**Comparing crystals of space group C2/m by density, band gap and effective electron mass**

For 7 crystals of space group C2/m we calculated the density, band gap and effective electron mass with r2SCAN+D3(BJ) in the unnamed code, and the results are in the table below. Unlike the other columns, the mean atomic mass needs no calculation beyond the formula.

```json
[
  {"crystal": "BiSbSe3", "mean atomic mass (u)": 113.5, "density (g/cm³)": 6.6, "band gap (eV)": 0.7, "electron mass (mₑ)": 0.187},
  {"crystal": "TiGeTe6", "mean atomic mass (u)": 110.8, "density (g/cm³)": 6.2, "band gap (eV)": 0.4, "electron mass (mₑ)": 0.244},
  {"crystal": "MgBi2O6", "mean atomic mass (u)": 59.8, "density (g/cm³)": 7.4, "band gap (eV)": 0.4, "electron mass (mₑ)": 0.218},
  {"crystal": "Ga2SeS4", "mean atomic mass (u)": 49.5, "density (g/cm³)": 3.7, "band gap (eV)": 1.7, "electron mass (mₑ)": 0.346},
  {"crystal": "Sc4In3N7", "mean atomic mass (u)": 44.5, "density (g/cm³)": 6.3, "band gap (eV)": 1.3, "electron mass (mₑ)": 0.541},
  {"crystal": "Ga2S5", "mean atomic mass (u)": 42.8, "density (g/cm³)": 3.3, "band gap (eV)": 1.7, "electron mass (mₑ)": 0.350},
  {"crystal": "MgSb2O6", "mean atomic mass (u)": 40.4, "density (g/cm³)": 5.5, "band gap (eV)": 2.1, "electron mass (mₑ)": 0.318}
]
```

There is a rough trend that the band gap is smaller where the mean atomic mass is higher. The trend breaks for BiSbSe3 and MgBi2O6. BiSbSe3 has a mean atomic mass of 113.5 u and MgBi2O6 one of 59.8 u, yet the band gap is 0.7 eV for BiSbSe3 and 0.4 eV for MgBi2O6, so larger for BiSbSe3.